Using VASP 6.6.1 with r2SCAN, I obtained density, effective electron mass and formation energy for 13 crystals of space group P-1. These are listed in the table.

```
crystal         density (g/cm³)  electron mass (mₑ)  formation energy (eV/atom)
Na4Ag5P3                  3.116                0.32                       −0.11
RbIn2AgBr8                4.647                0.41                       −1.17
Mg6ZnCdS8                 3.391                0.35                       −1.42
ZnGe2O5                   5.778                0.28                       −1.78
SiGe2SnO8                 6.061                0.28                       −2.07
Cs3Mg3Br5Cl4              3.716                0.41                       −2.11
Li3AlMo2As2O14            4.161                2.81                       −2.15
MgGe2O5                   5.116                0.33                       −2.16
Rb4SiO4                   3.985                0.45                       −2.18
V2GaInO8                  5.482                2.66                       −2.29
ZrHfGe2O8                 6.883                0.51                       −2.76
Al2PO5                    3.523                1.46                       −2.77
LaYH2O4                   5.016                0.60                       −2.85
```

In most cases a larger effective electron mass goes along with a lower formation energy. Li3AlMo2As2O14 and ZrHfGe2O8 are an exception. Li3AlMo2As2O14 has the larger effective electron mass (2.81 mₑ against 0.51 mₑ). Yet its formation energy is higher, at −2.15 eV/atom against −2.76 eV/atom. I record a further deviation for RbIn2AgBr8 relative to SiGe2SnO8: the effective electron mass of RbIn2AgBr8 (0.41 mₑ) is larger than that of SiGe2SnO8 (0.28 mₑ), whereas the formation energy of RbIn2AgBr8 (−1.17 eV/atom) is higher than that of SiGe2SnO8 (−2.07 eV/atom).